Calculations with MACE-MPA-0 in MACE were carried out for 13 crystals of space group Cm that contain tellurium, and the resulting formation energy, density and volume per atom are tabulated below. Unlike the other values, the mean atomic mass is obtained from the formula alone.

```
crystal,formation energy (eV/atom),density (g/cm³),mean atomic mass (u),volume per atom (Å³)
GePb3TeSe3,-0.432,7.077,132.3,31.05
HgZnTe2,-0.335,6.527,130.3,33.15
Ge2BiSb3Te8,-0.032,6.682,124.3,30.89
Sb4Te5Se,-0.176,5.987,120.4,33.40
Ge2Sb2Te5,-0.097,5.834,114.1,32.47
GeSnSb2Te2Se3,-0.205,5.588,103.0,30.61
Sn3TeSeS,-0.375,5.759,99.1,28.58
Ag2Sb2Te3S3,-0.037,5.321,93.8,29.28
Ge2Sn2TeSe3,-0.292,5.681,93.4,27.30
MgZn3Te4,-0.586,4.874,91.4,31.13
MgZnTe2,-0.686,4.433,86.2,32.30
Mg2Ge2Te3Se3,-0.426,4.852,81.4,27.84
Mg3ZnTe4,-0.795,4.026,81.1,33.45
```

Sorting by the volume per atom does not bring the formation energy into any recognisable order.